The volume per atom and net spin moment per atom of 10 crystals that contain scandium were calculated with PBE in the unnamed plane-wave code and are listed below. Unlike the other columns, the mean atomic mass is not a result of the calculations but of the formula.

| crystal | structure | volume per atom (Å³) | net moment per atom (μB) | mean atomic mass (u) |
|---|---|---|---|---|
| Sc2CuPbO6 | P-6m2 | 12.85 | 0.03 | 45.67 |
| ScTaMnCo | P4mm | 14.85 | 0.05 | 84.94 |
| Ca4Sc2Mn2O11 | P4/mmm | 12.20 | 0.32 | 28.22 |
| Sc2Fe3Ru3C2 | P-4m2 | 12.48 | 0.23 | 58.47 |
| La2ScFeO6 | P4/mmm | 12.46 | 0.25 | 47.46 |
| ScZr2V | Pmm2 | 21.18 | 0.26 | 69.59 |
| GdSc4In3O12 | P3m1 | 12.27 | 0.35 | 43.68 |
| Gd4Lu3ScO12 | P-1 | 13.74 | 1.40 | 69.54 |
| GdScO3 | Pnma | 12.75 | 1.40 | 50.04 |
| Sc2ZrCoO6 | Fm-3m | 11.46 | 0.05 | 33.61 |

- Of all entries, ScZr2V has the largest volume per atom and Sc2ZrCoO6 the smallest: 21.18 Å³ and 11.46 Å³.
- In most cases, the crystal with the higher mean atomic mass also has the larger volume per atom.
- Sc2Fe3Ru3C2 and Sc2CuPbO6 go against this. Sc2Fe3Ru3C2 has the higher mean atomic mass (58.47 u against 45.67 u), yet its volume per atom is smaller: 12.48 Å³ against 12.85 Å³.
- ScZr2V and Gd4Lu3ScO12 have nearly the same mean atomic mass (69.59 u and 69.54 u) but clearly different volumes per atom: 21.18 Å³ and 13.74 Å³.
- Of the crystals, 7 contain oxygen. Their mean volume per atom is 12.53 Å³, against 16.17 Å³ for the others.